The density of states near the Fermi level, substitution energy and maximum atomic spin moment of point defects in crystals that contain nickel from calculations

In this section we compare 6 point defects in crystals that contain nickel. With PBEsol in the unnamed code, we calculate their density of states near the Fermi level, substitution energy and maximum atomic spin moment, which the table lists.

| crystal | crystal structure | defect | DOS within 0.4 eV of the Fermi level (states/eV per atom) | substitution energy (eV) | max. spin moment of an atom (μB) |
|---|---|---|---|---|---|
| Ni | fcc | Nb-doped, cell of 27 atoms | 1.45 | -0.92 | 0.6 |
| Ni3Pt | Cu3Au type | Pd-doped, cell of 32 atoms | 1.52 | 0.26 | 0.7 |
| MnZnNi6 | P4/mmm | In-doped, cell of 32 atoms | 1.17 | 0.45 | 3.0 |
| Fe3Ni13 | P-6m2 | Au-doped, cell of 48 atoms | 1.01 | 0.46 | 2.8 |
| NbNi3 | Pmmn | Fe-doped, cell of 32 atoms | 0.72 | 1.49 | 2.7 |
| FeNi3 | Cu3Au type | Na-doped, cell of 32 atoms | 0.85 | 2.95 | 2.9 |

Most crystals follow one pattern here: the higher the substitution energy, the lower the density of states near the Fermi level. Pd-doped Ni3Pt does not follow this trend. Its substitution energy is higher than that of Nb-doped Ni (0.26 eV against -0.92 eV), but its density of states near the Fermi level is higher (1.52 states/eV per atom against 1.45 states/eV per atom). Of all the crystals here, Pd-doped Ni3Pt shows the highest density of states near the Fermi level, at 1.52 states/eV per atom, while Fe-doped NbNi3 shows the lowest density of states near the Fermi level, at 0.72 states/eV per atom.

I treat the defects as neutral and give their energies for atoms exchanged with the pure elements.